## Films with (100) faces that contain sulfur: calculated minimum direct gap and surface energy

Calculations with PBEsol, carried out in the unnamed plane-wave code, provide the minimum direct gap and surface energy of the 7 films with (100) faces that contain sulfur listed below.

| crystal | crystal structure | film | minimum direct gap (eV) | surface energy (J/m²) |
|---|---|---|---|---|
| Ag3AsS4(100) | Pmn2_1 | 7.7 Å | 1.379 | 0.30 |
| Cd3SeS2(100) | Imm2 | 8.4 Å | 1.560 | 0.39 |
| CuSbS2(100) | Pnma | 6.0 Å | 0.329 | 0.47 |
| Mg2ZnCd2S5(100) | Imm2 | 6.0 Å | 2.051 | 0.56 |
| Bi2SO2(100) | Pnnm | 7.6 Å | 1.764 | 0.56 |
| Lu4S5O(100) | C2 | 19.6 Å | 2.402 | 0.69 |
| CoSbS(100) | Pmn2_1 | 3.6 Å | 0.284 | 0.90 |

Of the crystals in the table, Lu4S5O(100) has the largest minimum direct gap, at 2.402 eV, and CoSbS(100) has the smallest, at 0.284 eV. Comparing surface energy with minimum direct gap across the table does not reveal a consistent trend.